**Net spin moment per atom and density of states near the Fermi level for a set of films that contain aluminium**

The table below holds the net spin moment per atom and density of states near the Fermi level for 9 films that contain aluminium. All values are computed with r2SCAN in the unnamed plane-wave code. I took the crystal structures as relaxed with PBEsol and did not relax them again.

```
crystal,crystal structure,film,net moment per atom (μB),DOS within 0.2 eV of the Fermi level (states/eV per atom)
AlCo(001),C2/m,7.8 Å,0.55,0.488
Al6CoNiRu4(010),Cmmm,6.2 Å,0.10,0.532
AlCo2Cu(001),–,"8 Å, Al at the surface",0.82,0.584
Y2Mn2AlSb(010),Amm2,7.9 Å,0.99,0.671
Al2Co3Ag(001),–,"12 Å, Ag at the surface",0.60,0.702
AlCoRu(001),–,"8 Å, Ru at the surface",1.22,0.719
AlCo2(11-20),P-3m1,4.0 Å,1.09,0.746
YMnAl(100),P4/nmm,8.4 Å,0.97,0.788
AlFe(110),CsCl type,6.2 Å,1.12,0.798
```

- As a rule, the density of states near the Fermi level is higher where the net spin moment per atom is larger, though not in every case.
- Compare AlCoRu(001) with YMnAl(100). With 1.22 μB against 0.97 μB, AlCoRu(001) has a larger net spin moment per atom, yet its density of states near the Fermi level of 0.719 states/eV per atom is lower than the 0.788 states/eV per atom of YMnAl(100).
- The net spin moment per atom ranges from 0.10 μB for Al6CoNiRu4(010) up to 1.22 μB for AlCoRu(001).